Density and mean nearest-neighbour distance for a set of crystals that contain nickel

Listed below are 7 crystals that contain nickel with their density and mean nearest-neighbour distance. These are calculated values, obtained with r2SCAN in VASP 6.6.1. The mean atomic mass in the table is not a result of the calculations. It follows directly from the formula.

```
crystal,structure,density (g/cm³),mean atomic mass (u),mean nearest-neighbour distance (Å)
Ni2WSn,Heusler,12.5,104.98,2.6277
Nb7Ni6,R-3m,8.8,77.12,2.5684
Fe2NiCu4Pt,Amm2,10.5,77.46,2.5147
Al5Ni4Cu,P4/m,6.0,43.32,2.4808
Al2Ni2CuPt,P-4m2,7.9,71.66,2.4196
Fe3Co4Ni2Si3,P-3m1,7.6,50.41,2.3884
CoNi2RuSi8,R-3m,5.2,41.84,2.3207
```

In the table, Ni2WSn has the largest mean nearest-neighbour distance and CoNi2RuSi8 the smallest mean nearest-neighbour distance, with values of 2.6277 Å and 2.3207 Å respectively. Crystals with a higher density tend, on the whole, to have a larger mean nearest-neighbour distance as well. An exception can be seen in Fe2NiCu4Pt, whose density (10.5 g/cm³) is higher than that of Nb7Ni6 (8.8 g/cm³), while its mean nearest-neighbour distance (2.5147 Å) is smaller than that of Nb7Ni6 (2.5684 Å). I should add that these calculations say nothing about whether every one of these crystals can be made. Some are known only on paper.